What we had here were 9 crystals of three elements, and for each of them we calculated the elastic constant C11, elastic constant C12, formation energy and elastic constant C13 with MACE-MPA-0, using MACE.

| crystal | C11 (GPa) | C12 (GPa) | formation energy (eV/atom) | C13 (GPa) |
|---|---|---|---|---|
| YGaBi2 (P3m1) | 33 | 22 | −0.08 | 25 |
| ZnBeTe2 (P3m1) | 92 | 42 | −0.41 | 27 |
| Cu4SeS3 (P3m1) | 96 | 61 | −0.18 | 52 |
| Si2GeC3 (P3m1) | 416 | 105 | −0.04 | 63 |
| Ga3AlN4 (P3m1) | 312 | 108 | −0.76 | 63 |
| HfTiN2 (P-6m2) | 503 | 157 | −1.73 | 118 |
| Ta2Nb2C3 (R3m) | 517 | 213 | −0.56 | 190 |
| ZrHfN2 (P4/mmm) | 419 | 225 | −1.78 | 151 |
| Ta2NbN3 (P-6m2) | 675 | 282 | −1.10 | 234 |

As a tendency rather than a strict rule, the crystals with the higher formation energies had the lower elastic constants C12. Si2GeC3 and ZnBeTe2 were among the cases that broke the trend. With −0.04 eV/atom, Si2GeC3 had a formation energy that was higher than the −0.41 eV/atom of ZnBeTe2, and still its elastic constant C12 of 105 GPa was higher than the 42 GPa of ZnBeTe2. For formation energy, the range ran from −1.78 eV/atom for ZrHfN2 up to −0.04 eV/atom for Si2GeC3. Averaged over the 4 crystals that contain nitrogen, the formation energy came to −1.34 eV/atom, and over the rest to −0.25 eV/atom.